Density of states near the Fermi level, outward shift of the neighbours, defect formation energy and maximum shift of a host atom of point defects in crystals that contain aluminium from calculation

Below are the calculated density of states near the Fermi level, outward shift of the neighbours, defect formation energy and maximum shift of a host atom of 17 point defects in crystals that contain aluminium. All values come from r2SCAN calculations in the unnamed plane-wave code.

<table>
<tr><th>crystal</th><th>crystal structure</th><th>defect</th><th>DOS within 0.4 eV of the Fermi level (states/eV per atom)</th><th>mean outward shift of neighbours (Å)</th><th>defect formation energy (eV)</th><th>max. shift of a host atom (Å)</th></tr>
<tr><td>NbAlCo2</td><td>Heusler</td><td>Al-on-Nb antisite, cell of 32 atoms</td><td>0.30</td><td>−0.005</td><td>0.3</td><td>0.0</td></tr>
<tr><td>La2Al2I</td><td>P6_3/mmc</td><td>I vacancy, cell of 29 atoms</td><td>0.52</td><td>−0.057</td><td>4.2</td><td>0.1</td></tr>
<tr><td>TiTaAl2</td><td>C2/m</td><td>Ta-on-Al antisite (next to 4 Al, 4 Ta and 4 Ti), cell of 36 atoms</td><td>0.57</td><td>−0.005</td><td>1.0</td><td>0.1</td></tr>
<tr><td>Ti2Al2NiCu2Ir</td><td>P-4m2</td><td>Al-on-Ir antisite, cell of 32 atoms</td><td>0.46</td><td>0.062</td><td>1.9</td><td>0.1</td></tr>
<tr><td>ZrAl3</td><td>I4/mmm</td><td>Zr-on-Al antisite (site 1 of 3), cell of 40 atoms</td><td>0.34</td><td>0.044</td><td>4.1</td><td>0.1</td></tr>
<tr><td>Al6Cu5Ir</td><td>Pmmm</td><td>Cu vacancy (next to 8 Al), cell of 23 atoms</td><td>0.22</td><td>−0.081</td><td>0.1</td><td>0.1</td></tr>
<tr><td>HfNbAlC</td><td>P-3m1</td><td>Al vacancy, cell of 31 atoms</td><td>0.42</td><td>−0.008</td><td>3.2</td><td>0.1</td></tr>
<tr><td>Hf6Al2CN</td><td>C2/m</td><td>Hf vacancy (next to 1 C and 1 N), cell of 29 atoms</td><td>0.53</td><td>0.053</td><td>4.2</td><td>0.1</td></tr>
<tr><td>Sr2AlMoO6</td><td>Fm-3m</td><td>Al-on-Mo antisite, cell of 40 atoms</td><td>0.18</td><td>0.008</td><td>−3.0</td><td>0.1</td></tr>
<tr><td>AlCu</td><td>P4/mmm</td><td>Cu vacancy, cell of 31 atoms</td><td>0.27</td><td>−0.028</td><td>−0.2</td><td>0.1</td></tr>
<tr><td>TaAlCu</td><td>Amm2</td><td>Al vacancy (next to 2 Al, 4 Cu and 6 Ta), cell of 35 atoms</td><td>0.63</td><td>−0.040</td><td>3.4</td><td>0.2</td></tr>
<tr><td>Al3Fe2</td><td>I4/mmm</td><td>Al-on-Fe antisite, cell of 25 atoms</td><td>0.46</td><td>0.136</td><td>0.7</td><td>0.2</td></tr>
<tr><td>AlGa</td><td>Pm</td><td>Ga vacancy (next to 9 Al and 3 Ga), cell of 31 atoms</td><td>0.34</td><td>−0.066</td><td>0.3</td><td>0.2</td></tr>
<tr><td>Al7Ni</td><td>C2/m</td><td>Al vacancy (next to 11 Al and 1 Ni), cell of 31 atoms</td><td>0.40</td><td>−0.041</td><td>0.6</td><td>0.2</td></tr>
<tr><td>Al3InSbAs2P</td><td>Amm2</td><td>Sb-on-P antisite, cell of 32 atoms</td><td>0.35</td><td>0.190</td><td>1.1</td><td>0.2</td></tr>
<tr><td>AlSi2O6</td><td>C222</td><td>Al-on-Si antisite, cell of 36 atoms</td><td>0.65</td><td>0.111</td><td>2.9</td><td>0.4</td></tr>
<tr><td>Ti3Al5Co4</td><td>Pm</td><td>Al vacancy (site 2 of 5), cell of 23 atoms</td><td>0.65</td><td>−0.018</td><td>1.9</td><td>0.5</td></tr>
</table>

Averaged over the 3 crystals that contain titanium, the density of states near the Fermi level is 0.56 states/eV per atom, compared with 0.40 states/eV per atom for the rest. Crystals with a higher defect formation energy mostly have a higher density of states near the Fermi level as well.

The tendency fails for the Zr-on-Al antisite in ZrAl3 and the Ta-on-Al antisite in TiTaAl2. Although the Zr-on-Al antisite in ZrAl3 has the higher defect formation energy, 4.1 eV against 1.0 eV, its density of states near the Fermi level of 0.34 states/eV per atom is lower than the 0.57 states/eV per atom of the Ta-on-Al antisite in TiTaAl2. The Al-on-Si antisite in AlSi2O6 and the I vacancy in La2Al2I form another exception. Although the I vacancy in La2Al2I has the higher defect formation energy of the two, at 4.2 eV compared with 2.9 eV, its density of states near the Fermi level of 0.52 states/eV per atom is lower than the 0.65 states/eV per atom of the Al-on-Si antisite in AlSi2O6.

Defect energies are for neutral defects, with atoms exchanged against the pure elements.